The table below lists the lattice parameter a, minimum direct gap, static permittivity and refractive index of 7 crystals with the zinc-blende structure, calculated with PBE in VASP 6.6.1.

| crystal | a (Å) | minimum direct gap (eV) | static relative permittivity | long-wavelength refractive index |
|---|---|---|---|---|
| TlF | 6.147 | 3.2 | 9 | 1.764 |
| TlI | 7.942 | 2.8 | 6 | 1.853 |
| ScP | 5.933 | 1.6 | 13 | 2.853 |
| ScAs | 6.121 | 1.6 | 13 | 2.926 |
| CaS | 6.308 | 3.8 | 6 | 1.897 |
| TlBr | 7.499 | 3.1 | 7 | 1.765 |
| ScN | 4.895 | 2.4 | 13 | 2.578 |

The largest lattice parameter a in the table belongs to TlI, at 7.942 Å. The smallest belongs to ScN, at 4.895 Å. Crystals with a higher static permittivity tend to have a smaller lattice parameter a. Comparing TlBr with CaS gives a counterexample. The static permittivity is higher for TlBr (7 against 6), while the lattice parameter a is larger (7.499 Å against 6.308 Å). The mean lattice parameter a is 7.196 Å among the 3 crystals that contain thallium and 5.814 Å among those that do not.